### Computed density, formation energy and mean nearest-neighbour distance of selected crystals that contain bismuth

This table lists the density, formation energy and mean nearest-neighbour distance of 10 crystals that contain bismuth, calculated with r2SCAN in VASP 6.6.1.

```
crystal    structure  density (g/cm³)  formation energy (eV/atom)  mean nearest-neighbour distance (Å)
NaSn2BiO6     P4/mmm             7.16                       -1.62                                 2.17
Mg2Bi2O7        C2/m             5.93                       -1.53                                 2.01
Li6BiSb       P4/mmm             4.31                       -0.70                                 2.85
Li12Bi3Sb      Pm-3m             4.72                       -0.67                                 2.87
BiS2            C2/m             6.05                       -0.35                                 2.42
ZnPd6BBi         P-6            11.32                       -0.26                                 2.44
MgHgBi        P4/nmm             9.13                       -0.10                                 3.06
BiSb3           R-3m             7.20                        0.00                                 2.94
V3Bi2           R-3m             9.91                        0.12                                 2.68
Si3Bi5         Pm-3m             8.43                        0.50                                 3.03
```

In general, a larger mean nearest-neighbour distance is accompanied by a higher formation energy, with some exceptions. Li6BiSb and BiS2 run against the tendency: with a mean nearest-neighbour distance of 2.85 Å against 2.42 Å, Li6BiSb has the larger mean nearest-neighbour distance, whereas its formation energy, -0.70 eV/atom against -0.35 eV/atom, is lower.

A further exception concerns Li12Bi3Sb and ZnPd6BBi. Li12Bi3Sb has the larger mean nearest-neighbour distance (2.87 Å against 2.44 Å), yet its formation energy is lower (-0.67 eV/atom against -0.26 eV/atom). Of the crystals listed, Si3Bi5 has the highest formation energy (0.50 eV/atom) and NaSn2BiO6 the lowest (-1.62 eV/atom).